The following table brings together 12 gallium-doped crystals that contain arsenic, with distance to the site's neighbours, change in volume per atom and gap between filled and empty levels for each, as calculated with r2SCAN in the unnamed program.

```
crystal      crystal structure                      defect  mean distance to neighbours (Å)  change in volume (%)  gap between filled and empty levels (eV)
Al2AsP                    P3m1  Ga-doped, cell of 48 atoms                           2.4202                -0.032                                      1.82
In6AsP5                   C222  Ga-doped, cell of 24 atoms                           2.4260                -1.904                                      0.89
ZnGeAs2                  I-42d  Ga-doped, cell of 40 atoms                           2.4412                -0.173                                      0.00
CdGeAs2                  I-42d  Ga-doped, cell of 32 atoms                           2.4492                -0.061                                      0.00
Si3As4                    P31c  Ga-doped, cell of 28 atoms                           2.4565                 0.487                                      0.00
AlIn5AsP5                 P3m1  Ga-doped, cell of 48 atoms                           2.4608                 0.011                                      0.86
ZnIn2SnAs4               I-42m  Ga-doped, cell of 32 atoms                           2.4863                 1.007                                      0.00
InAs                  wurtzite  Ga-doped, cell of 36 atoms                           2.4938                -1.210                                      0.16
Al8SbAs7                    C2  Ga-doped, cell of 32 atoms                           2.5009                -0.057                                      1.64
In7Sb3As4                   C2  Ga-doped, cell of 28 atoms                           2.5508                -1.563                                      0.03
Cd2AsP3                     C2  Ga-doped, cell of 24 atoms                           2.5763                -0.824                                      0.00
Al3In3Sb5As               Pmm2  Ga-doped, cell of 24 atoms                           2.5968                -1.658                                      0.69
```

Taken as a group, the 4 crystals that contain aluminium reach an average gap between filled and empty levels of 1.25 eV, whereas the rest average 0.14 eV. Comparing the change in volume per atom with the gap between filled and empty levels reveals no obvious pattern among these crystals.